Calculations with PBE0@PBE, run in GPAW 26.7.0, provide the band gaps of the 16 crystals that contain aluminium in the table below. The crystal structures come from an earlier relaxation with PBE. The calculations do not produce the mean atomic mass. It follows from the formula. Calculations of this kind do not show whether all of these crystals can be made, and some of them exist only on paper.

| crystal | structure | mean atomic mass (u) | band gap (eV) |
|---|---|---|---|
| Al2O3 | R-3 | 20.39 | 8.098 |
| Al2BN3 | Cmc2_1 | 17.80 | 6.661 |
| LuAlO3 | Cm | 49.99 | 6.162 |
| Al5GaN6 | P31m | 24.06 | 5.591 |
| Al2GaBN4 | I-4 | 23.82 | 4.981 |
| GaAlN2 | I-42d | 31.18 | 4.636 |
| AlGa2InO6 | Cm | 37.72 | 4.539 |
| ZnAl2S4 | spinel | 35.37 | 4.135 |
| Al8As3P5 | Pm | 37.22 | 3.042 |
| Al2GaP3 | I-4m2 | 36.10 | 2.961 |
| AlInP2 | P3m1 | 50.94 | 2.863 |
| Al2GaAs2P | Imm2 | 50.75 | 2.789 |
| AlAgSe2 | I-42d | 73.20 | 2.788 |
| Al2Ga3BP6 | Cm | 38.32 | 2.561 |
| AlGaAg2Se4 | I-4 | 78.54 | 2.301 |
| Al2GaInSb4 | P-4m2 | 90.69 | 1.607 |

The smallest band gap belongs to Al2GaInSb4 (1.607 eV), the largest band gap to Al2O3 (8.098 eV). When we move to crystals whose mean atomic mass is higher, the band gap mostly becomes smaller. The tendency does not hold for LuAlO3 and ZnAl2S4. Although LuAlO3 has a higher mean atomic mass (49.99 u against 35.37 u), its band gap is larger than that of ZnAl2S4 (6.162 eV against 4.135 eV). Although the mean atomic mass of LuAlO3 (49.99 u) almost equals that of Al2GaAs2P (50.75 u), their band gaps differ clearly: 6.162 eV against 2.789 eV. If we average over the 3 crystals that contain oxygen, we obtain a band gap of 6.266 eV. The remaining crystals give 3.609 eV.